## Calculated density, mean nearest-neighbour distance and density of states near the Fermi level for crystals that contain molybdenum

Each row is one of 6 crystals that contain molybdenum. The density, mean nearest-neighbour distance and density of states near the Fermi level come from calculations with LDA. The program was SIESTA 5.4.2.

| crystal | density (g/cm³) | mean nearest-neighbour distance (Å) | DOS within 0.2 eV of the Fermi level (states/eV per atom) |
|---|---|---|---|
| WMoSi2Ge2 (P4mm) | 9.6 | 2.6145 | 0.15 |
| IrMo (WC type) | 16.7 | 2.7134 | 0.75 |
| WMo (R-3m) | 14.8 | 2.6801 | 0.75 |
| TiVMoN3 (Imm2) | 7.2 | 2.0500 | 0.63 |
| CuMo3 (Cu3Au type) | 10.4 | 2.7079 | 0.57 |
| TiTaMo4 (P2/m) | 11.0 | 2.6740 | 0.72 |

Compare the density with the mean nearest-neighbour distance. In most cases the crystal whose density is higher also has the larger mean nearest-neighbour distance. WMo and CuMo3 break the pattern. With 14.8 g/cm³ against 10.4 g/cm³, WMo has the higher density. Its mean nearest-neighbour distance of 2.6801 Å is smaller than the 2.7079 Å of CuMo3. The highest density belongs to IrMo, with 16.7 g/cm³. The lowest density belongs to TiVMoN3, with 7.2 g/cm³.